Using CP2K with PBE, the defect formation energy and maximum gap near the Fermi level were calculated for 8 magnesium vacancies. The table shows the results.

| crystal | crystal structure | defect | defect formation energy (eV) | max. gap near the Fermi level (eV) |
|---|---|---|---|---|
| Mg2ZnS3 | Immm | Mg vacancy, cell of 29 atoms | 4.9 | 1.643 |
| MgMoH2O5 | P-1 | Mg vacancy, cell of 35 atoms | 8.2 | 3.474 |
| Mg2GeO4 | P-3m1 | Mg vacancy (site 2 of 2), cell of 27 atoms | 10.0 | 2.682 |
| MgPbC2N4 | C2/m | Mg vacancy, cell of 31 atoms | 5.3 | 1.173 |
| Mg2ZnO3 | C2/m | Mg vacancy (site 1 of 3), cell of 35 atoms | 7.0 | 2.971 |
| MgO | rock salt | Mg vacancy, cell of 53 atoms | 8.0 | 4.232 |
| MgPb3Se4 | R-3m | Mg vacancy, cell of 31 atoms | 3.2 | 0.295 |
| MgZnO2 | P-4m2 | Mg vacancy, cell of 31 atoms | 7.8 | 1.685 |

In most cases, a crystal with a larger maximum gap near the Fermi level also has a higher defect formation energy. Against this tendency, the Mg vacancy in MgO has a larger maximum gap near the Fermi level than the Mg vacancy in Mg2GeO4 (4.232 eV against 2.682 eV) and still a lower defect formation energy (8.0 eV against 10.0 eV).

The defect formation energy ranges from 3.2 eV for the Mg vacancy in MgPb3Se4 to 10.0 eV for the Mg vacancy in Mg2GeO4. Grouping the crystals helps here: the 5 that contain oxygen have a mean defect formation energy of 8.2 eV, the rest a mean of 4.5 eV.